I calculated the Fermi velocity and density of states near the Fermi level of 9 elemental crystals with PW91, using VASP, and the values are collected in the table below. The structures themselves come from an earlier relaxation with PBE.

| crystal | mean Fermi velocity (×10⁵ m/s) | DOS within 0.2 eV of the Fermi level (states/eV per atom) |
|---|---|---|
| Ta (fcc) | 5.54 | 1.2 |
| Ge (I4_1/amd) | 13.18 | 0.4 |
| Au (bcc) | 13.69 | 0.3 |
| Ta (bcc) | 5.89 | 1.4 |
| Ta (hcp) | 4.94 | 1.3 |
| Mo (bcc) | 7.85 | 0.6 |
| Co (hcp) | 3.33 | 0.9 |
| Cu (fcc) | 10.98 | 0.3 |
| In (I4/mmm) | 14.53 | 0.5 |

Among the 3 crystals that contain tantalum, the mean density of states near the Fermi level is 1.3 states/eV per atom, compared with 0.5 states/eV per atom for the remaining ones. I see a general trend: a higher density of states near the Fermi level usually comes with a lower Fermi velocity. One case that goes against this is Ta (bcc) and Co: Ta (bcc) has the higher density of states near the Fermi level of the two (1.4 states/eV per atom against 0.9 states/eV per atom), yet its Fermi velocity of 5.89 ×10⁵ m/s is higher than the 3.33 ×10⁵ m/s of Co.